**A table of electron affinity and minimum direct gap for films that contain aluminium**

The values in the table below are the electron affinity and minimum direct gap of 11 films that contain aluminium, calculated with r2SCAN using VASP 6.6.1.

```
crystal             crystal structure    film  electron affinity (eV)  minimum direct gap (eV)
AlInBiAs(11-20)                   R3m  15.6 Å                     4.2                    0.552
GaAlP2(11-20)                    P3m1   3.8 Å                     3.7                    2.531
AlInP2(100)                     P-4m2   6.0 Å                     4.8                    1.014
AlGa2Sb2As(010)                  Imm2   8.6 Å                     3.9                    1.089
Sc3Al2N5(100)                    C2/m   8.8 Å                     2.9                    1.210
AlCuS2(110)                     I-42d   7.4 Å                     3.5                    2.334
Al3Ga3Sb2As4(010)                  Cm  18.8 Å                     4.1                    1.036
AlGa3PN3(010)                      Cm   8.3 Å                     3.6                    1.624
AlGa2In2Sb5(11-20)                R3m   9.0 Å                     3.9                    1.217
Cs3AlF6(110)                    Fm-3m  13.0 Å                     0.9                    5.899
AlAs(110)                 zinc blende   4.1 Å                     3.6                    2.585
```

The electron affinity and the minimum direct gap broadly run against each other here, so that a larger electron affinity usually comes with a smaller minimum direct gap. GaAlP2(11-20) and Sc3Al2N5(100) go against the trend. With an electron affinity of 3.7 eV, GaAlP2(11-20) lies above Sc3Al2N5(100) at 2.9 eV, while its minimum direct gap is larger, at 2.531 eV against 1.210 eV.